Table of calculated maximum shift of a host atom and gap between filled and empty levels: point defects in crystals that contain calcium

This table gives calculated values, not measured ones: the maximum shift of a host atom and gap between filled and empty levels of 8 point defects in crystals that contain calcium, obtained with r2SCAN in VASP 6.6.1.

| crystal | crystal structure | defect | max. shift of a host atom (Å) | gap between filled and empty levels (eV) |
|---|---|---|---|---|
| Sr3CaSi8 | R32 | Si vacancy (site 1 of 2), cell of 23 atoms | 0.56 | 0.000 |
| SrCaSi | Pnma | Sr vacancy, cell of 23 atoms | 0.33 | 0.000 |
| CaAuAs | P6_3/mmc | Au vacancy, cell of 23 atoms | 0.12 | 0.000 |
| Ca2Mg4Bi3As | P3m1 | Mg vacancy (site 1 of 4), cell of 29 atoms | 0.20 | 0.000 |
| SrCaAsI | Pmm2 | Ca vacancy, cell of 31 atoms | 2.51 | 1.134 |
| Ca6PtO8 | Fm-3m | O interstitial, cell of 31 atoms | 0.43 | 1.989 |
| CaF2 | fluorite | H interstitial, cell of 25 atoms | 0.02 | 3.963 |
| CaH2CClO3 | C2/m | Ca vacancy, cell of 31 atoms | 0.91 | 4.073 |

For the 3 crystals that contain strontium, the mean gap between filled and empty levels comes to 0.378 eV. The remaining crystals average 2.005 eV. Across these crystals, knowing the gap between filled and empty levels tells little about the maximum shift of a host atom.